Table of gap between filled and empty levels and distance to the site's neighbours for point defects in crystals that contain iodine

The unnamed code was used with PBE to calculate gap between filled and empty levels and distance to the site's neighbours. The calculations cover 11 point defects in crystals that contain iodine. The table below gives the results.

| crystal | crystal structure | defect | gap between filled and empty levels (eV) | mean distance to neighbours (Å) |
|---|---|---|---|---|
| AgBiAsI | R3m | 25% S | 0.00 | 3.05 |
| Cs3La3Si2I4 | Cc | Ba-doped, cell of 24 atoms | 0.04 | 3.28 |
| MgCdPI | P3m1 | S-doped, −1% biaxial strain in the (0001) plane, cell of 36 atoms | 0.00 | 2.54 |
| Cs2SnI6 | Fm-3m | Cl-doped, cell of 36 atoms | 0.29 | 2.50 |
| CsCu2I3 | Cmcm | Te-doped, cell of 24 atoms | 0.09 | 2.47 |
| AgI | zinc blende | Na-doped, cell of 32 atoms | 1.44 | 3.06 |
| LaBiI2O2 | – | As-doped, sheet, cell of 24 atoms | 2.22 | 2.35 |
| TlI | I4/mmm | Cd-doped, +1% biaxial strain in the (001) plane, cell of 32 atoms | 0.00 | 3.45 |
| BaIF | P4/nmm | Te-doped, cell of 24 atoms | 0.23 | 4.05 |
| Cs2SnI3Br3 | Fmm2 | S-doped, cell of 36 atoms | 0.00 | 2.48 |
| InCuPI | I2_12_12_1 | 25% Zn | 0.00 | 2.34 |

No clear tendency links the gap between filled and empty levels to the distance to the site's neighbours in these data.